**Minimum direct gap, mean nearest-neighbour distance, effective hole mass and lattice parameter c in crystals of space group R-3c**

Here we collect the minimum direct gap, mean nearest-neighbour distance, effective hole mass and lattice parameter c of 6 crystals of space group R-3c. The values come from calculations with SCAN, run in VASP.

```
crystal  minimum direct gap (eV)  mean nearest-neighbour distance (Å)  hole mass (mₑ)    c (Å)
LaAlO3                      4.53                                2.021             1.6  13.0847
LaScO3                      4.66                                2.145             0.9  13.8645
ScBO3                       4.85                                1.527             1.7  15.2598
LaLuO3                      4.48                                2.220             0.9  14.3902
LuYO3                       3.64                                2.165             0.9  14.2154
LuScO3                      3.47                                2.019             0.8  14.4704
```

The minimum direct gap is largest for ScBO3, at 4.85 eV. It is smallest for LuScO3, at 3.47 eV. In most cases, a larger effective hole mass comes with a larger minimum direct gap. LaAlO3 and LaScO3 break the pattern. The effective hole mass is 1.6 mₑ for LaAlO3 and 0.9 mₑ for LaScO3. The minimum direct gap is 4.53 eV for LaAlO3 and 4.66 eV for LaScO3, so that of LaAlO3 is smaller. Crystals that contain lutetium number 3. On average their minimum direct gap is 3.86 eV, against 4.68 eV for the others.